This entry gives shear modulus, Poisson's ratio and density for 14 crystals of space group P2/m. The values come from MACE-MPA-0 calculations in MACE.

\begin{tabular}{lrrr}
\hline
crystal & shear modulus (GPa) & Poisson's ratio & density (g/cm³) \\
\hline
Y2Sc2AlInSb6 & 26.86 & 0.290 & 5.7 \\
MnFe3NiPt3 & 82.57 & 0.320 & 13.1 \\
ZrTiV2N4 & 109.63 & 0.305 & 6.3 \\
BaSrSb4O12 & 44.35 & 0.278 & 5.3 \\
InCu2BiO4 & 27.36 & 0.369 & 6.8 \\
AlCdS2Cl & 20.00 & 0.286 & 3.3 \\
Li2GaInO4 & 58.86 & 0.267 & 5.3 \\
Al8CoNi4Ag & 71.75 & 0.269 & 5.3 \\
KYSO & 35.39 & 0.218 & 3.3 \\
YScAlN3 & 109.83 & 0.247 & 4.8 \\
Ba4SnPbO8 & 33.86 & 0.312 & 6.6 \\
NiMo3 & 70.87 & 0.368 & 9.9 \\
Cd4SiGeO8 & 53.53 & 0.344 & 6.9 \\
AlAgPt2W12 & 93.41 & 0.358 & 18.1 \\
\hline
\end{tabular}

InCu2BiO4 has the highest Poisson's ratio in the table, 0.369. KYSO has the lowest Poisson's ratio, 0.218. A higher density mostly goes with a higher Poisson's ratio in this table. An example that breaks the trend is MnFe3NiPt3, whose density of 13.1 g/cm³ is higher than the 6.8 g/cm³ of InCu2BiO4, but whose Poisson's ratio of 0.320 is lower than the 0.369 of InCu2BiO4. A further case runs against the trend. Li2GaInO4 has a higher density than AlCdS2Cl (5.3 g/cm³ and 3.3 g/cm³). Even so, the Poisson's ratio of Li2GaInO4 is lower than that of AlCdS2Cl (0.267 and 0.286). The mean Poisson's ratio is 0.252 over the 3 crystals that contain yttrium. Over the others it is 0.316.